For 9 crystals that contain iodine, we calculated the elastic constant C44 and longitudinal speed of sound with MACE-MPA-0, using MACE. The results are collected in the table below.

<table>
<tr><th>crystal</th><th>structure</th><th>C44 (GPa)</th><th>longitudinal speed of sound (km/s)</th></tr>
<tr><td>Th2BiIO2</td><td>P4mm</td><td>48.7</td><td>3.158</td></tr>
<tr><td>LiI</td><td>rock salt</td><td>15.5</td><td>2.978</td></tr>
<tr><td>CsGeI2Br</td><td>P4/mmm</td><td>9.7</td><td>2.858</td></tr>
<tr><td>Na2AgI3</td><td>P-3m1</td><td>8.8</td><td>2.567</td></tr>
<tr><td>K2TaI6</td><td>Fm-3m</td><td>7.2</td><td>2.081</td></tr>
<tr><td>Cs2AlAuI6</td><td>P4/mmm</td><td>5.7</td><td>2.434</td></tr>
<tr><td>Cs2AuAsI6</td><td>P4/mmm</td><td>5.0</td><td>2.324</td></tr>
<tr><td>Ag2ICl</td><td>R-3m</td><td>4.5</td><td>2.647</td></tr>
<tr><td>RbLuAsI</td><td>R3m</td><td>3.2</td><td>2.109</td></tr>
</table>

In general, the longitudinal speed of sound is higher where the elastic constant C44 is higher, with some exceptions. Compared with Ag2ICl, K2TaI6 has a higher elastic constant C44 (7.2 GPa versus 4.5 GPa) but a longitudinal speed of sound that is lower (2.081 km/s versus 2.647 km/s), contrary to the general tendency. Of all entries, Th2BiIO2 shows the highest elastic constant C44 and RbLuAsI the lowest, at 48.7 GPa and 3.2 GPa respectively. Whether each of these crystals can actually be made is not shown by such calculations. Some of them are known only on paper.